For 11 crystals that contain zinc, density and mean nearest-neighbour distance were calculated with PET-OMAD-S in UPET 0.3.1. The table sums up what came out. The mean atomic mass in the table is not a calculated result. It follows directly from the formula.

| crystal | structure | density (g/cm³) | mean atomic mass (u) | mean nearest-neighbour distance (Å) |
|---|---|---|---|---|
| MgZnAl4O8 | F-43m | 4.063 | 23.26 | 1.923 |
| ZnAl2 | I4/mcm | 4.100 | 39.78 | 2.615 |
| Cs3ZnBr5 | I4/mcm | 4.226 | 95.96 | 2.929 |
| MgZn2O3 | C2 | 4.746 | 33.84 | 1.971 |
| Zn2CdSeS2 | Imm2 | 4.871 | 64.38 | 2.384 |
| Zn3Cd2Se2S3 | R3m | 4.952 | 67.51 | 2.377 |
| MgZn8CdSe10 | P3m1 | 5.169 | 72.47 | 2.454 |
| MgZn7O8 | R3m | 5.360 | 38.12 | 1.970 |
| Zn4Cu4AsP3 | P-43m | 6.293 | 56.96 | 2.421 |
| MgZn4O5 | C2/m | 6.299 | 36.58 | 2.116 |
| La2ZnGaAg4 | R-3m | 8.071 | 105.55 | 2.773 |

In most cases a larger mean nearest-neighbour distance goes along with a higher mean atomic mass. ZnAl2 and Zn3Cd2Se2S3 are a case where it does not hold. ZnAl2 has 2.615 Å for mean nearest-neighbour distance and Zn3Cd2Se2S3 has 2.377 Å, yet the mean atomic mass of ZnAl2 is lower, at 39.78 u against 67.51 u.